### Crystals that contain scandium: basal-plane Drude plasma energy and Poisson's ratio

The 6 crystals that contain scandium in the following table were each treated with PBE in VASP, and the table shows the calculated basal-plane Drude plasma energy and Poisson's ratio.

```json
[
  {"crystal": "Sc3CuRu2 (P-3m1)", "basal-plane Drude plasma energy (eV)": 3.6, "Poisson's ratio": 0.31},
  {"crystal": "ScRu (CsCl type)", "basal-plane Drude plasma energy (eV)": 7.3, "Poisson's ratio": 0.33},
  {"crystal": "Sc3Cu2Ru (P-3m1)", "basal-plane Drude plasma energy (eV)": 4.7, "Poisson's ratio": 0.32},
  {"crystal": "ScCu (CsCl type)", "basal-plane Drude plasma energy (eV)": 5.1, "Poisson's ratio": 0.30},
  {"crystal": "ScAl2Ru3 (P-3m1)", "basal-plane Drude plasma energy (eV)": 4.7, "Poisson's ratio": 0.31},
  {"crystal": "Sc2AlRu3 (P-3m1)", "basal-plane Drude plasma energy (eV)": 4.5, "Poisson's ratio": 0.33}
]
```

The Poisson's ratio and the basal-plane Drude plasma energy do not appear to be related in any clear way for these crystals. Of the crystals in the table, 3 contain copper. Their mean basal-plane Drude plasma energy is 4.5 eV, whereas that of the rest is 5.5 eV. At the top of the range for basal-plane Drude plasma energy is ScRu, with 7.3 eV. At the bottom is Sc3CuRu2, with 3.6 eV.